Point defects in crystals that contain sulfur compared by maximum shift of a host atom, gap between filled and empty levels and outward shift of the neighbours

This memo covers 8 point defects in crystals that contain sulfur. Their maximum shift of a host atom, gap between filled and empty levels and outward shift of the neighbours come from r2SCAN calculations run in VASP and are given in the table that follows.

| crystal | crystal structure | defect | max. shift of a host atom (Å) | gap between filled and empty levels (eV) | mean outward shift of neighbours (Å) |
|---|---|---|---|---|---|
| MgCdS2 | P3m1 | Cd-on-Mg antisite, cell of 36 atoms | 0.1 | 2.428 | 0.1 |
| MgZnCd2S4 | P3m1 | Zn vacancy, cell of 31 atoms | 0.3 | 0.169 | 0.2 |
| Hg3Te2S | P3m1 | Hg-on-S antisite, cell of 24 atoms | 0.6 | 0.135 | 0.3 |
| PbS | rock salt | S-on-Pb antisite, cell of 32 atoms | 0.3 | 0.076 | 0.0 |
| Mg5ZnS6 | C2/m | Mg vacancy (site 1 of 3), cell of 23 atoms | 0.1 | 0.000 | 0.0 |
| Hg2SeS | P3m1 | Hg vacancy (next to 1 S and 3 Se), cell of 35 atoms | 0.3 | 0.000 | -0.3 |
| ScZrAgS4 | Imma | Zr vacancy, cell of 27 atoms | 0.2 | 0.000 | 0.1 |
| NaS | P6_3/mmc | Na vacancy (site 2 of 2), cell of 31 atoms | 0.1 | 0.000 | 0.0 |

Sorting by outward shift of the neighbours and by gap between filled and empty levels gives broadly similar orders, since crystals with a larger outward shift of the neighbours tend to have a larger gap between filled and empty levels. A counterexample: the Zr vacancy in ScZrAgS4 (outward shift of the neighbours 0.1 Å, gap between filled and empty levels 0.000 eV) and the S-on-Pb antisite in PbS (outward shift of the neighbours 0.0 Å, gap between filled and empty levels 0.076 eV). The outward shift of the neighbours of the Zr vacancy in ScZrAgS4 is larger, yet its gap between filled and empty levels is smaller. The 3 crystals that contain magnesium have a mean gap between filled and empty levels of 0.866 eV. The others average 0.042 eV.